Computed surface energy and mean nearest-neighbour distance of films that contain molybdenum

The following 11 films that contain molybdenum were calculated with PET-OMat-S in UPET 0.3.1, and the table reports their surface energy and mean nearest-neighbour distance.

```
crystal	crystal structure	film	surface energy (J/m²)	mean nearest-neighbour distance (Å)
W3Mo2(010)	Fmmm	8.9 Å	3.02	2.671
WMo2(001)	Fmmm	19.9 Å	2.80	2.708
TiRe2Mo(110)	Heusler	4.4 Å	2.74	2.547
TaWMo(010)	Fmm2	4.6 Å	2.68	2.603
NbMo(010)	Cmmm	11.4 Å	2.38	2.740
Mo2N(10-10)	P6_3/mmc	5.0 Å	2.36	2.100
TaMo3N4(010)	C2/m	7.2 Å	2.22	2.105
HfMoP2(010)	Imm2	5.1 Å	2.13	2.449
WMoN2(110)	I4mm	8.0 Å	1.79	2.020
MoGeC2(11-20)	P3m1	4.8 Å	1.63	1.971
LiMoC2(11-20)	R-3m	4.6 Å	1.46	2.043
```

A larger mean nearest-neighbour distance usually goes with a higher surface energy in this table. NbMo(010) and W3Mo2(010) run counter to this tendency. NbMo(010) has the larger mean nearest-neighbour distance of the two, 2.740 Å against 2.671 Å, but a lower surface energy, 2.38 J/m² against 3.02 J/m².